## Table of volume per atom and transverse speed of sound for crystals that contain cadmium

The table below lists the volume per atom and transverse speed of sound of 15 crystals that contain cadmium, all of which I calculated with MACE-MPA-0+D3(BJ) in MACE.

| crystal | structure | volume per atom (Å³) | transverse speed of sound (km/s) |
|---|---|---|---|
| MgCd3Se2S2 | Cmm2 | 26.32 | 1.7 |
| Mg2ZnCd2S5 | Imm2 | 22.87 | 2.2 |
| MgIn4CdO8 | F-43m | 13.57 | 2.8 |
| Cd4Te2SeS | Cm | 30.89 | 1.5 |
| SrCd2O3 | Immm | 15.00 | 2.4 |
| Zn2Cd2TeSe3 | Fmm2 | 27.07 | 1.7 |
| Al2CdTe4 | spinel | 28.75 | 1.7 |
| Mg3CdO4 | Amm2 | 13.54 | 2.8 |
| ZnCd2Te2S | P3m1 | 29.74 | 1.4 |
| Be3Cd3Se5S | P3m1 | 21.84 | 1.4 |
| AlCd2CuTe4 | I-42m | 30.95 | 1.6 |
| ZnCdSiO4 | I2_12_12_1 | 12.77 | 2.3 |
| Mg2Zn3Cd3O8 | Pm | 13.62 | 2.3 |
| InCdSbS | R3m | 30.01 | 1.6 |
| In2CdSeS3 | P1 | 26.27 | 2.0 |

Where one crystal has a larger volume per atom than another, its transverse speed of sound is usually lower. Al2CdTe4 has a larger volume per atom than Be3Cd3Se5S (28.75 Å³ against 21.84 Å³), yet its transverse speed of sound is higher: 1.7 km/s against 1.4 km/s. Likewise, AlCd2CuTe4 runs against the tendency when set beside ZnCd2Te2S: its volume per atom is larger (30.95 Å³ against 29.74 Å³), while its transverse speed of sound is higher (1.6 km/s against 1.4 km/s). No crystal here exceeds the volume per atom of AlCd2CuTe4, which is 30.95 Å³, and none falls below that of ZnCdSiO4, which is 12.77 Å³.